We calculated the distance to the site's neighbours and change in volume per atom of 19 point defects in crystals that contain boron with PET-MAD-S 1.6, using UPET 0.3.1. The results are shown in the table below.

| crystal | crystal structure | defect | mean distance to neighbours (Å) | change in volume (%) |
|---|---|---|---|---|
| LaB6 | Pm-3m | Sr-doped, cell of 28 atoms | 3.07 | 0.4 |
| YB6 | Pm-3m | Hf-doped, cell of 56 atoms | 2.98 | -0.7 |
| ScNbIr6B | F-43m | Ta-doped, cell of 36 atoms | 2.83 | 0.0 |
| GaBSb2 | R3m | 25% Sn | 2.72 | 3.4 |
| AlBSb2 | P-4m2 | 12.5% Zn | 2.63 | 2.3 |
| AlMoB | Cmcm | Pb-doped, cell of 30 atoms | 2.55 | 2.8 |
| Al4BSbAs4 | Cm | 25% Zn | 2.45 | -1.3 |
| W2B | I4/mcm | 12.5% C | 2.40 | -0.4 |
| Al3B5As8 | Cm | 10% Si | 2.32 | 2.6 |
| WB3 | R-3m | 25% V | 2.30 | -1.8 |
| B2SbAs | R3m | 25% S | 2.14 | -1.0 |
| GaB2P3 | P3m1 | Ge-doped, cell of 24 atoms | 2.02 | -0.2 |
| InB3Sb2P2 | Pm | 12.5% Se | 2.00 | -0.2 |
| B2PN | P3m1 | Si-doped, cell of 48 atoms | 1.92 | 0.0 |
| WB4 | Immm | C-doped, +1.5% biaxial strain in the (001) plane, cell of 40 atoms | 1.87 | -0.1 |
| ThTiB4 | Cmmm | 3.12% C | 1.87 | -0.6 |
| MoB2 | P6/mmm | O-doped, cell of 24 atoms | 1.78 | 2.1 |
| CsBC7 | Amm2 | 14.3% P | 1.69 | 13.4 |
| Al3B4PN6 | Imm2 | 16.7% C | 1.67 | 3.0 |

If we compare the change in volume per atom with the distance to the site's neighbours, no clear pattern appears. Knowing one of them here does not tell us much about the other. Of all the crystals in the table, Sr-doped LaB6 has the largest distance to the site's neighbours, at 3.07 Å, and Al3B4PN6 with 16.7% C has the smallest distance to the site's neighbours, at 1.67 Å. The 4 crystals that contain phosphorus have a mean distance to the site's neighbours of 1.90 Å, while the rest have a mean of 2.37 Å.